Calculated with optB88-vdW in SIESTA, the densities of states near the Fermi level of 12 crystals that contain vanadium are collected in the table below. Relaxation of the crystal structures had been done beforehand with PBEsol. The mean atomic mass is not a calculated result but follows from the formula.

| crystal | structure | DOS within 0.2 eV of the Fermi level (states/eV per atom) | mean atomic mass (u) |
|---|---|---|---|
| VIr3 | I4/mmm | 0.748 | 156.9 |
| VMoN2 | Pnnm | 0.480 | 43.7 |
| VRuO4 | Cmmm | 0.565 | 36.0 |
| Ta4VC5 | R-3m | 0.389 | 83.5 |
| HfVRe | Imma | 0.528 | 138.5 |
| VCo3Si4 | R3 | 0.901 | 42.5 |
| VPt3 | I4/mmm | 0.890 | 159.0 |
| TiVO4 | Cmmm | 0.466 | 27.1 |
| Nb4VC5 | R-3m | 0.430 | 48.3 |
| VCoB2 | I-4m2 | 0.501 | 32.9 |
| BaVS3 | P6_3/mmc | 0.709 | 56.9 |
| Hf4VC5 | R-3m | 0.281 | 82.5 |

- Of all entries, VCo3Si4 shows the highest density of states near the Fermi level and Hf4VC5 the lowest, with 0.901 states/eV per atom and 0.281 states/eV per atom respectively.
- No clear link between the density of states near the Fermi level and the mean atomic mass appears among these crystals.
- Although the density of states near the Fermi level of VCo3Si4 (0.901 states/eV per atom) is close to that of VPt3 (0.890 states/eV per atom), the mean atomic masses are clearly apart, 42.5 u and 159.0 u.
- Of the entries, 3 contain carbon, and their mean density of states near the Fermi level is 0.367 states/eV per atom, compared with 0.643 states/eV per atom for the remaining crystals.